A table of crystals of two elements with their transverse speed of sound, mean nearest-neighbour distance, elastic constant C11 and shear modulus

We start from a table of 11 crystals of two elements. The columns give the transverse speed of sound, mean nearest-neighbour distance, elastic constant C11 and shear modulus, which were obtained from PET-MAD-S 1.6 calculations run in UPET 0.3.1.

| crystal | transverse speed of sound (km/s) | mean nearest-neighbour distance (Å) | C11 (GPa) | shear modulus (GPa) |
|---|---|---|---|---|
| Cu2O (Pn-3m) | 1.2 | 1.8367 | 146 | 9.4 |
| NiO (rock salt) | 2.6 | 2.0561 | 285 | 48.9 |
| GaN (rock salt) | 4.5 | 2.1096 | 367 | 149.4 |
| Sc4C3 (R-3m) | 4.2 | 2.1912 | 177 | 55.8 |
| OsS2 (Pa-3) | 3.8 | 2.2820 | 443 | 135.4 |
| NaH (rock salt) | 3.8 | 2.3920 | 45 | 21.1 |
| GaS (rock salt) | 2.8 | 2.5990 | 129 | 37.1 |
| Nb8Au (I4/mmm) | 2.0 | 2.8526 | 196 | 37.5 |
| Al2Sn (CdI2 type) | 1.1 | 2.8764 | 77 | 6.1 |
| CaPd (CsCl type) | 2.1 | 3.0317 | 92 | 23.9 |
| CsBr (CsCl type) | 1.5 | 3.7450 | 30 | 9.8 |

Reading down the elastic constant C11 column, OsS2 has the highest value at 443 GPa, and CsBr has the lowest at 30 GPa. Now compare shear modulus with elastic constant C11. On the whole, the crystals with a higher shear modulus are also the ones whose elastic constant C11 is higher. An exception appears with NaH and Cu2O. Although NaH has the higher shear modulus (21.1 GPa against 9.4 GPa), its elastic constant C11 of 45 GPa is lower than the 146 GPa of Cu2O.